# Maximum atomic spin moment and surface energy for a set of films that contain manganese

For this report I calculated the maximum atomic spin moment and surface energy of 11 films that contain manganese, using PBEsol in the unnamed code, and the results are gathered in the table below.

\begin{tabular}{lrrrr}
\hline
crystal & crystal structure & film & max. spin moment of an atom (μB) & surface energy (J/m²) \\
\hline
Na2MnN2(11-20) & P-3m1 & 7.4 Å & 2.188 & -0.2 \\
V2Mn2O7(110) & C2/m & 5.0 Å & 3.803 & 0.6 \\
MnCoSn(11-20) & P6\_3/mmc & 4.3 Å & 3.063 & 1.3 \\
MnRhSb(110) & half-Heusler & 8.5 Å & 3.862 & 1.4 \\
MgMnGe(100) & P4/nmm & 3.8 Å & 2.781 & 1.5 \\
Mn2PtRuP2(100) & Pmn2\_1 & 7.3 Å & 2.994 & 1.7 \\
MnAl(101) & P4/mmm & 6.4 Å & 2.776 & 2.0 \\
Mn2PtIr(001) & C2/m & 4.3 Å & 3.403 & 2.2 \\
MnReGe2(001) & P2\_1 & 9.6 Å & 2.622 & 2.2 \\
MnCo2WP2(100) & Pmn2\_1 & 5.3 Å & 2.916 & 2.6 \\
MnNi3(311) & Cu3Au type & 5.3 Å & 3.745 & 2.8 \\
\hline
\end{tabular}

The maximum atomic spin moment and the surface energy do not appear to be related in any obvious way here. Looking at the maximum atomic spin moment, the two ends of the range are MnRhSb(110) at 3.862 μB and Na2MnN2(11-20) at 2.188 μB.